# Calculated longitudinal speed of sound, elastic constant C11, bulk modulus and formation energy for crystals of space group P4/mmm

The table lists longitudinal speed of sound, elastic constant C11, bulk modulus and formation energy for 14 crystals of space group P4/mmm. We compute every value with PET-OMat-S, running UPET.

<table>
<tr><th>crystal</th><th>longitudinal speed of sound (km/s)</th><th>C11 (GPa)</th><th>bulk modulus (GPa)</th><th>formation energy (eV/atom)</th></tr>
<tr><td>InCu2Au</td><td>3.58</td><td>148.1</td><td>108</td><td>−0.05</td></tr>
<tr><td>Fe9CoPt2</td><td>4.86</td><td>271.1</td><td>166</td><td>−0.06</td></tr>
<tr><td>Al4GaIr5</td><td>4.99</td><td>308.8</td><td>224</td><td>−0.84</td></tr>
<tr><td>Co2NiRh</td><td>5.08</td><td>294.4</td><td>123</td><td>0.06</td></tr>
<tr><td>NbRu</td><td>5.39</td><td>298.0</td><td>225</td><td>−0.16</td></tr>
<tr><td>MnCo3</td><td>5.42</td><td>194.6</td><td>148</td><td>0.03</td></tr>
<tr><td>NiIrSi4</td><td>5.57</td><td>226.3</td><td>161</td><td>−0.44</td></tr>
<tr><td>Mn6Ga2CN</td><td>5.85</td><td>295.6</td><td>157</td><td>−0.26</td></tr>
<tr><td>NbCo6W</td><td>5.92</td><td>333.3</td><td>224</td><td>−0.11</td></tr>
<tr><td>Nb2Ru9Mo</td><td>6.15</td><td>367.0</td><td>262</td><td>−0.07</td></tr>
<tr><td>TiAl5Cu</td><td>6.45</td><td>161.2</td><td>94</td><td>−0.23</td></tr>
<tr><td>Mn4Al5Ni</td><td>6.97</td><td>283.9</td><td>144</td><td>−0.37</td></tr>
<tr><td>Al5Co4Ru</td><td>6.99</td><td>269.5</td><td>178</td><td>−0.61</td></tr>
<tr><td>Sc3GaN4</td><td>8.75</td><td>386.3</td><td>190</td><td>−1.45</td></tr>
</table>

The bulk modulus runs from 94 GPa for TiAl5Cu up to 262 GPa for Nb2Ru9Mo. If we compare any two crystals, the one with the higher bulk modulus most often has the higher elastic constant C11 as well. NiIrSi4 breaks this: its bulk modulus is 161 GPa against 123 GPa for Co2NiRh, so it has the higher bulk modulus, yet its elastic constant C11 of 226.3 GPa is lower than the 294.4 GPa of Co2NiRh. Another pair that doesn't fit is NbRu and Sc3GaN4. If you put their numbers side by side, the bulk modulus is 225 GPa for NbRu and 190 GPa for Sc3GaN4, so NbRu has the higher bulk modulus. The elastic constant C11, though, is 298.0 GPa for NbRu and 386.3 GPa for Sc3GaN4, which makes it lower for NbRu.